Distance to the site's neighbours, change in volume per atom and maximum gap near the Fermi level of point defects in crystals that contain nitrogen

The table below gives the distance to the site's neighbours, change in volume per atom and maximum gap near the Fermi level of 10 point defects in crystals that contain nitrogen. All values come from PBEsol calculations carried out in VASP 6.6.1.

| crystal | crystal structure | defect | mean distance to neighbours (Å) | change in volume (%) | max. gap near the Fermi level (eV) |
|---|---|---|---|---|---|
| Sc3AlN4 | R-3m | Cd-doped, cell of 32 atoms | 2.277 | 2.853 | 0.4 |
| NaNO2 | Imm2 | Se-doped, cell of 32 atoms | 1.699 | 2.816 | 1.0 |
| GaN | zinc blende | In-doped, cell of 32 atoms | 2.113 | 1.985 | 1.5 |
| GaBN2 | P3m1 | Sn-doped, cell of 48 atoms | 2.057 | 1.867 | 1.7 |
| Sc3Al2N5 | I4/mmm | 20% O | 2.203 | 1.186 | 0.7 |
| AlN | wurtzite | Ge-doped, −0.5% biaxial strain in the (0001) plane, cell of 36 atoms | 1.996 | 1.101 | 3.4 |
| ScAl2N3 | Cm | 5.56% C | 2.031 | 0.812 | 2.5 |
| KNa2BN2 | I4/mmm | Zn-doped, cell of 30 atoms | 2.086 | 0.329 | 1.6 |
| YSc2AlN4 | C2 | 25% Ge | 2.172 | 0.010 | 0.2 |
| CrH12IN4Cl2 | C2/m | S-doped, cell of 40 atoms | 2.217 | -1.247 | 1.0 |

Among these crystals, Cd-doped Sc3AlN4 has the largest change in volume per atom, 2.853 %, and S-doped CrH12IN4Cl2 the smallest, -1.247 %. In this table the change in volume per atom and the distance to the site's neighbours show no clear relation. The change in volume per atom hardly separates Cd-doped Sc3AlN4 from Se-doped NaNO2 (2.853 % against 2.816 %), but the distance to the site's neighbours does: 2.277 Å for Cd-doped Sc3AlN4, 1.699 Å for Se-doped NaNO2.